### Films with (10-10) faces: calculated work function, mean nearest-neighbour distance and density of states near the Fermi level

In this example we consider 13 films with (10-10) faces. For each of them the work function, mean nearest-neighbour distance and density of states near the Fermi level were calculated at the PBEsol level using VASP, and the results are collected in the following table.

```
crystal,crystal structure,film,work function (eV),mean nearest-neighbour distance (Å),DOS within 0.2 eV of the Fermi level (states/eV per atom)
Al7Ga2Pt6(10-10),–,"11 Å, Ga at the surface",4.84,2.48,0.32
Pd6Si2Ge(10-10),P-62m,5.7 Å,4.83,2.39,0.31
Pd2Ge(10-10),P-62m,11.6 Å,4.77,2.48,0.29
IrSn(10-10),NiAs type,3.5 Å,4.66,2.59,1.05
FeSb(10-10),NiAs type,13.7 Å,4.64,2.51,1.14
AlCu(10-10),R-3m,4.0 Å,4.52,2.47,0.48
PtSn(10-10),NiAs type,7.1 Å,4.36,2.68,0.51
WMo2(10-10),CdI2 type,7.7 Å,4.27,2.57,0.87
Al2CdPt(10-10),P-3m1,14.2 Å,4.11,2.53,0.34
ZrOs2(10-10),P6_3/mmc,9.0 Å,4.07,2.63,1.15
ZrTi2N3(10-10),P-3m1,10.6 Å,4.00,2.04,0.49
ZrTe(10-10),NiAs type,9.6 Å,3.71,2.80,0.79
ScHf5(10-10),P-62m,4.8 Å,3.48,2.94,1.36
```

The mean nearest-neighbour distance ranges from 2.04 Å for ZrTi2N3(10-10) to 2.94 Å for ScHf5(10-10). The table suggests a connection between mean nearest-neighbour distance and density of states near the Fermi level. Crystals with a larger mean nearest-neighbour distance usually show a higher density of states near the Fermi level as well.

The trend does not hold for PtSn(10-10) and FeSb(10-10). Although the mean nearest-neighbour distance of PtSn(10-10) is larger (2.68 Å compared with 2.51 Å), its density of states near the Fermi level of 0.51 states/eV per atom is lower than the 1.14 states/eV per atom of FeSb(10-10). A similar mean nearest-neighbour distance does not imply a similar density of states near the Fermi level, as Al7Ga2Pt6(10-10) (2.48 Å, 0.32 states/eV per atom) and FeSb(10-10) (2.51 Å, 1.14 states/eV per atom) show.